### A computational survey of Fermi velocities in crystals of space group P4/mmm

For 17 crystals of space group P4/mmm, the Fermi velocities were determined by calculation. The method was r2SCAN+rVV10 and the code was VASP. The mean atomic mass listed in the table is obtained from the composition alone and not from the calculations.

```
crystal,mean atomic mass (u),mean Fermi velocity (×10⁵ m/s)
InAgO,79.56,7.05
NiRu,79.88,4.13
TiRh,75.39,3.73
TiAl,37.42,4.05
MnGa,62.33,5.49
NbTeF2,64.63,4.39
Ta2Cu,141.82,4.79
NbCo2Ru,77.96,3.45
GaAlAs2,61.64,6.67
YAlAs2,66.43,6.10
AlCu,45.26,8.96
HfNbC2,73.85,7.59
MnAl,40.96,5.10
VTeF2,54.13,3.52
TaNbSi2,82.51,5.98
TaTeF2,86.64,4.84
TiTaRu2,107.74,3.37
```

Across the table, the Fermi velocity spans from 3.37 ×10⁵ m/s in TiTaRu2 up to 8.96 ×10⁵ m/s in AlCu. Comparison of the mean atomic mass with the Fermi velocity reveals no consistent trend across these crystals.